Using VASP, we computed the band gaps of 17 crystals of space group Cmmm that contain oxygen at the G0W0@PBEsol level. The results are listed in the table. The structures entering the calculations were taken from an earlier relaxation with PBEsol. Unlike the other columns, the mean atomic mass does not result from the calculations and is obtained from the formula alone.

| crystal | band gap (eV) | mean atomic mass (u) |
|---|---|---|
| NbSbO4 | 0.86 | 46.4 |
| GeSnO4 | 2.67 | 42.6 |
| TiSiO4 | 2.94 | 23.3 |
| SiSn3O8 | 2.98 | 42.7 |
| ZrSiO4 | 3.29 | 30.6 |
| HfGeO4 | 3.43 | 52.5 |
| NbInO4 | 3.46 | 45.3 |
| Ta2O5 | 3.53 | 63.1 |
| BaO2 | 3.70 | 56.4 |
| HfSiO4 | 3.85 | 45.1 |
| HfSnO4 | 3.98 | 60.2 |
| SnSiO4 | 4.17 | 35.1 |
| Ca3CdO4 | 4.17 | 37.1 |
| Hf3SiO8 | 4.53 | 57.6 |
| SiGeO4 | 5.57 | 27.5 |
| HfSi3O8 | 5.60 | 32.6 |
| Si3GeO8 | 6.47 | 23.7 |

Across the crystals listed, the band gap gives no reliable indication of the mean atomic mass. The band gap ranges from 0.86 eV for NbSbO4 to 6.47 eV for Si3GeO8. TiSiO4 and SiSn3O8 have nearly the same band gap (2.94 eV and 2.98 eV) but clearly different values of the mean atomic mass (23.3 u and 42.7 u).